### Table of densities for crystals that contain tellurium

We calculated the densities of 7 crystals that contain tellurium. The method was PBE, and the program was the unnamed code. The mean atomic mass comes from the formula alone, not from the calculations.

```
crystal     structure  density (g/cm³)  mean atomic mass (u)
Be3Te2          Pm-3m            4.282                  56.4
Mg2ZnTe3       I4/mmm            5.307                  82.8
Sc2GeTe2        P-6m2            3.669                  83.5
Mg2CdTe3         P3m1            4.293                  90.6
TiTe2        P4_2/nmc            6.089                 101.0
Zr2CdSnTe4      I-42m            6.423                 115.5
Cd3HgTe4        P-43m            5.974                 131.0
```

Crystals with a higher density mostly have a higher mean atomic mass as well. There are exceptions. Sc2GeTe2 and Be3Te2 are a counterexample. With 4.282 g/cm³ against 3.669 g/cm³, Be3Te2 has the higher density. But its mean atomic mass is lower: 56.4 u, against 83.5 u for Sc2GeTe2.

Compared with Be3Te2, the crystal Sc2GeTe2 has heavier atoms. It is still less dense. The whole reason lies in the volume per atom, which is 37.8 Å³ for Sc2GeTe2 and only 21.9 Å³ for Be3Te2. Density is the mean atomic mass divided by that volume. Be3Te2 and Mg2CdTe3 are close in density, with 4.282 g/cm³ and 4.293 g/cm³. In mean atomic mass they are far apart, at 56.4 u and 90.6 u.